Surface energy, net spin moment per atom and work function calculated for films that contain iron

Here the surface energy, net spin moment per atom and work function of 11 films that contain iron are shown. Each value was calculated in VASP, with PBEsol as the method.

| crystal | crystal structure | film | surface energy (J/m²) | net moment per atom (μB) | work function (eV) |
|---|---|---|---|---|---|
| MnFe2Co(110) | P4mm | 5.9 Å | 2.938 | 2.152 | 4.9 |
| FeCo(11-20) | R-3m | 5.0 Å | 2.725 | 2.188 | 4.3 |
| FeCoNi(010) | Imm2 | 7.0 Å | 2.765 | 1.696 | 4.7 |
| FeNi2(110) | I4/mmm | 5.2 Å | 2.701 | 1.393 | 4.9 |
| MnFe5(100) | C2/m | 13.6 Å | 3.103 | 1.965 | 4.4 |
| MnFeCo(100) | I4mm | 4.2 Å | 2.795 | 2.478 | 4.0 |
| FeNi(100) | C2 | 4.0 Å | 2.335 | 1.748 | 5.0 |
| AlFeCo2(110) | Heusler | 4.0 Å | 2.550 | 1.194 | 4.8 |
| TiFeSb(110) | half-Heusler | 6.2 Å | 1.742 | 0.338 | 4.2 |
| Na2CdFeAs2(001) | P-4m2 | 7.2 Å | 0.238 | 0.587 | 2.3 |
| FeTe(11-20) | NiAs type | 4.0 Å | 0.662 | 0.727 | 4.4 |

The surface energy does not follow the work function in any clear way for the crystals listed here. If only the 3 crystals that contain nickel are considered, a mean work function of 4.9 eV is obtained, compared with 4.2 eV for the remaining crystals. Of all crystals in the table, FeNi(100) has the largest work function, 5.0 eV, while Na2CdFeAs2(001) has the smallest work function, 2.3 eV.